# Computed maximum gap near the Fermi level and substitution energy for zinc-doped crystals

The 21 zinc-doped crystals in the table below were treated with r2SCAN in VASP, and their calculated maximum gap near the Fermi level and substitution energy are listed.

| crystal | crystal structure | defect | max. gap near the Fermi level (eV) | substitution energy (eV) |
|---|---|---|---|---|
| NaBiF4 | R-3m | Zn-doped, cell of 24 atoms | 5.23 | 2.135 |
| AlBN2 | Pmc2_1 | Zn-doped, cell of 64 atoms | 4.67 | 3.625 |
| AgBC4N4 | P-43m | Zn-doped, cell of 40 atoms | 4.34 | 3.163 |
| LaAlO3 | R-3c | Zn-doped, cell of 70 atoms | 4.31 | 6.790 |
| Ba2AlSbO6 | Fm-3m | Zn-doped, cell of 40 atoms | 2.30 | 5.451 |
| Mg2AlAgTe4 | I-42m | Zn-doped, cell of 40 atoms | 2.25 | 1.235 |
| LiInO2 | I4_1/amd | Zn-doped, cell of 32 atoms | 2.14 | 2.860 |
| AlGa3As2P2 | Cm | Zn-doped, cell of 32 atoms | 1.61 | 1.342 |
| CdAg2SiS4 | Pmn2_1 | Zn-doped, cell of 32 atoms | 1.59 | -0.181 |
| Ga4AsP3 | Amm2 | Zn-doped, cell of 32 atoms | 1.47 | 0.912 |
| AlAgTe2 | I-42d | Zn-doped, cell of 32 atoms | 1.44 | 0.940 |
| Al2Ga4P5N | C2 | Zn-doped, cell of 36 atoms | 1.14 | 1.794 |
| In6AsP5 | C222 | Zn-doped, cell of 24 atoms | 0.95 | 0.828 |
| AlIn3N4 | Pm | Zn-doped, cell of 32 atoms | 0.75 | 4.221 |
| Cd2TeSe | P3m1 | Zn-doped, cell of 32 atoms | 0.71 | -0.093 |
| Ga3InCu4O8 | P2/m | Zn-doped, cell of 32 atoms | 0.63 | 0.396 |
| Cd2Sn2AsP3 | C2 | Zn-doped, cell of 32 atoms | 0.60 | -0.219 |
| Ag2SeO4 | Fddd | Zn-doped, cell of 28 atoms | 0.51 | -0.920 |
| Cu2O | Pn-3m | Zn-doped, cell of 24 atoms | 0.46 | 0.376 |
| Cu2HgSiTe4 | I-42m | Zn-doped, cell of 40 atoms | 0.35 | -0.618 |
| CuAgHgSiSe4 | I-4 | Zn-doped, cell of 32 atoms | 0.29 | -0.825 |

Crystals with a larger maximum gap near the Fermi level generally have a higher substitution energy as well. The comparison of Zn-doped Mg2AlAgTe4 with Zn-doped AlIn3N4 runs counter to this trend. Although Zn-doped Mg2AlAgTe4 has the larger maximum gap near the Fermi level of the two (2.25 eV against 0.75 eV), its substitution energy is lower (1.235 eV against 4.221 eV). With maximum gaps near the Fermi level of 4.34 eV and 4.31 eV, Zn-doped AgBC4N4 and Zn-doped LaAlO3 are nearly matched, but the substitution energy of Zn-doped AgBC4N4 is 3.163 eV and that of Zn-doped LaAlO3 is 6.790 eV.